The table below lists the mean nearest-neighbour distance and density of 6 crystals that contain tin, which I calculated with PBE in CP2K 2026.2. Unlike the other values, the mean atomic mass follows from the chemical formula and not from the calculations.

```
crystal	structure	mean atomic mass (u)	mean nearest-neighbour distance (Å)	density (g/cm³)
SiGeSn	P3m1	73	2.5457	4.542
Hf2GeSnO8	Immm	56	2.0037	7.800
WSnC2	P3m1	82	2.0546	9.065
Sn5Te4S	I4/mmm	114	3.0832	5.902
GeSnSb4Te8	P1	121	2.8796	5.687
PdPtSnBi	P3m1	157	2.8008	11.621
```

If we sort the table by mean nearest-neighbour distance, Hf2GeSnO8 comes at one end with 2.0037 Å and Sn5Te4S at the other with 3.0832 Å. As a rough rule, the higher the mean atomic mass, the larger the mean nearest-neighbour distance, with some exceptions. Not every pair fits. For PdPtSnBi and Sn5Te4S the mean atomic mass is 157 u and 114 u, the mean nearest-neighbour distance 2.8008 Å and 3.0832 Å, so PdPtSnBi has the smaller mean nearest-neighbour distance in spite of its higher mean atomic mass. PBE usually gives volumes slightly larger than measured, and so densities slightly too low.